**Volume per atom, maximum zone-centre phonon frequency without LO shift, minimum direct gap and minimum optical phonon frequency of crystals that contain oxygen**

All values in the table are calculated. They cover the volume per atom, maximum zone-centre phonon frequency without LO shift, minimum direct gap and minimum optical phonon frequency of 11 crystals that contain oxygen and come from rev-vdW-DF2 runs in VASP 6.6.1.

| crystal | structure | volume per atom (Å³) | max. phonon at Γ, no LO shift (cm⁻¹) | minimum direct gap (eV) | min. optical phonon at Γ (cm⁻¹) |
|---|---|---|---|---|---|
| B2CO | P3m1 | 7.458 | 1339.98 | 2.31 | 276 |
| SiO2 | CdI2 type | 9.540 | 821.76 | 6.22 | 544 |
| Ga2Ge2O5 | P-3m1 | 11.889 | 493.71 | 0.97 | −158 |
| MgTiO3 | P4mm | 12.460 | 805.37 | 3.14 | 84 |
| SnPbO3 | P4mm | 13.986 | 634.57 | 1.98 | −60 |
| CdGeO2 | P4mm | 14.379 | 454.00 | 1.53 | 78 |
| Y2Ge2O5 | P-3m1 | 14.749 | 469.25 | 0.92 | −190 |
| TiSO | P3m1 | 15.223 | 476.63 | 0.57 | 218 |
| SrSnO2 | P4mm | 16.936 | 362.68 | 1.32 | 144 |
| Bi2O3 | Fd-3m | 17.796 | 595.16 | 2.46 | 34 |
| Bi2SeO2 | R3m | 20.131 | 343.53 | 1.21 | −30 |

SiO2 has the largest minimum direct gap in the table (6.22 eV), and TiSO the smallest minimum direct gap (0.57 eV). The maximum zone-centre phonon frequency without LO shift generally follows the minimum direct gap: where one is larger, the other is usually higher.

The tendency does not hold for CdGeO2 against Ga2Ge2O5: the minimum direct gap is larger for CdGeO2 (1.53 eV against 0.97 eV), whereas its maximum zone-centre phonon frequency without LO shift is lower (454.00 cm⁻¹ against 493.71 cm⁻¹). The tendency also fails for SrSnO2 and TiSO, where SrSnO2 has the larger minimum direct gap, at 1.32 eV against 0.57 eV, while its maximum zone-centre phonon frequency without LO shift of 362.68 cm⁻¹ is lower than the 476.63 cm⁻¹ of TiSO. Negative entries in the phonon table are imaginary frequencies. They show that the structure is not stable as it stands.